Calculated formation energy, density and volume per atom for 9 crystals of three elements. Method: PET-OMat-S. Code: UPET. The mean atomic mass column comes from the formula, not from the calculations.

| crystal | structure | formation energy (eV/atom) | density (g/cm³) | mean atomic mass (u) | volume per atom (Å³) |
|---|---|---|---|---|---|
| Si3Sn2C | Imm2 | 0.44 | 4.4 | 56 | 20.8 |
| Cd6AsP3 | R-3m | 0.11 | 5.5 | 84 | 25.3 |
| GaFe2Co | Heusler | -0.04 | 8.4 | 60 | 11.9 |
| Ni2HgSn | P6mm | -0.07 | 10.3 | 109 | 17.6 |
| K3Na3Bi2 | P-6m2 | -0.33 | 3.2 | 76 | 39.6 |
| MgSiP2 | Pna2_1 | -0.43 | 2.2 | 29 | 21.3 |
| TiSiGe | P2/c | -0.47 | 5.4 | 50 | 15.2 |
| HfW2N3 | P2/m | -0.48 | 15.2 | 98 | 10.7 |
| Sc2GeTe4 | Cccm | -0.81 | 5.4 | 96 | 29.6 |

Density and volume per atom tend to move in opposite directions here. There are exceptions. Cd6AsP3 and Si3Sn2C go against this. Density: 5.5 g/cm³ for Cd6AsP3, 4.4 g/cm³ for Si3Sn2C. Volume per atom: 25.3 Å³ for Cd6AsP3, 20.8 Å³ for Si3Sn2C. So Cd6AsP3 has the higher density but the larger volume per atom.

Cd6AsP3 has the larger volume per atom, yet it is denser than Si3Sn2C. Its atoms are heavier on average: 84 u against 56 u. Density is mean atomic mass over volume per atom, so this explains it. Largest value of volume per atom is for K3Na3Bi2 (39.6 Å³). Smallest is for HfW2N3 (10.7 Å³).